### Calculated values of minimum optical phonon frequency, minimum direct gap and maximum zone-centre phonon frequency without LO shift for crystals that contain calcium

The table lists the minimum optical phonon frequency, minimum direct gap and maximum zone-centre phonon frequency without LO shift of 6 crystals that contain calcium, which we calculate with LAK in VASP.

```
crystal            min. optical phonon at Γ (cm⁻¹)  minimum direct gap (eV)  max. phonon at Γ, no LO shift (cm⁻¹)
Ca2AuN (Heusler)                           -148.87                     0.79                                232.11
Ca3SbAs (Pmm2)                               78.18                     1.31                                236.46
K2Ca2BiAs (P4mm)                             50.76                     1.31                                228.97
Ca2NF (P-3m1)                               -36.57                     1.62                                539.49
CaCdO2 (P4/mmm)                             143.45                     1.90                                413.06
Ca2TiSnO6 (Fm-3m)                          -232.52                     3.70                                890.66
```

The minimum direct gap is largest for Ca2TiSnO6, at 3.70 eV, and smallest for Ca2AuN, at 0.79 eV. Sorting the rows by maximum zone-centre phonon frequency without LO shift shows that the minimum direct gap mostly grows along with it, so a higher maximum zone-centre phonon frequency without LO shift tends to mean a larger minimum direct gap. Ca2AuN and K2Ca2BiAs go against this tendency. The maximum zone-centre phonon frequency without LO shift of Ca2AuN is higher (232.11 cm⁻¹ against 228.97 cm⁻¹), yet its minimum direct gap is smaller (0.79 eV against 1.31 eV).

Where the phonon table shows a negative frequency, we read it as an imaginary one. It indicates that the structure, in this form, is not stable.